Calculated densities of states near the Fermi level of crystals that contain molybdenum

We computed the densities of states near the Fermi level of 10 crystals that contain molybdenum at the LDA level in FLEUR, and the table gathers the values. The geometries used throughout were relaxed beforehand with r2SCAN, a different method from the one used for the properties. The mean atomic mass listed alongside is simply derived from each formula.

```
crystal,DOS within 0.2 eV of the Fermi level (states/eV per atom),mean atomic mass (u)
MoSbP (Cmc2_1),0.23,82.89
TaNb3Mo2C3 (P3m1),0.41,76.40
TaWMoP3 (R3),0.49,92.28
Ti3Mo2N5 (I4/mmm),0.53,40.55
WMo2 (P4/mmm),0.56,125.25
WMo2 (Fmmm),0.61,125.25
NbMo (Cmmm),0.64,94.43
Mo2B (I4/mcm),0.72,67.57
Ni5IrWMo (Amm2),0.79,95.68
Ti2Nb3Mo3 (Pmm2),1.25,82.79
```

At the top end of the density of states near the Fermi level values sits Ti2Nb3Mo3 with 1.25 states/eV per atom. At the bottom end is MoSbP with 0.23 states/eV per atom. The mean atomic mass and the density of states near the Fermi level vary largely independently of each other across the table. MoSbP (82.89 u) and Ti2Nb3Mo3 (82.79 u) match closely in mean atomic mass. Their density of states near the Fermi level, however, is 0.23 states/eV per atom and 1.25 states/eV per atom, respectively.